## Calculated minimum direct gaps for crystals of three elements

For 9 crystals of three elements, the table reports the minimum direct gaps. These are calculated values: Elk was used with AM05 throughout. The geometries were not relaxed with the method used for the values here, but with PBEsol. Unlike the other columns, the mean atomic mass was not calculated but taken from the formula of each crystal.

```
crystal,structure,mean atomic mass (u),minimum direct gap (eV)
TiSnO3,cubic perovskite,42.91,1.0
BaTiO3,cubic perovskite,46.64,1.9
AlTlF4,P4/mmm,51.23,4.4
Ga2AsP,P-4m2,61.34,1.1
InAgO2,R-3m,63.67,1.1
LaLuO3,P3m1,72.38,4.3
CuAgI2,P-4m2,106.30,1.1
ZnCdTe2,P-4m2,108.25,0.9
TiPtSn,half-Heusler,120.55,1.5
```

The minimum direct gap ranges from 0.9 eV for ZnCdTe2 to 4.4 eV for AlTlF4. The mean atomic mass does not follow the minimum direct gap in any clear way here.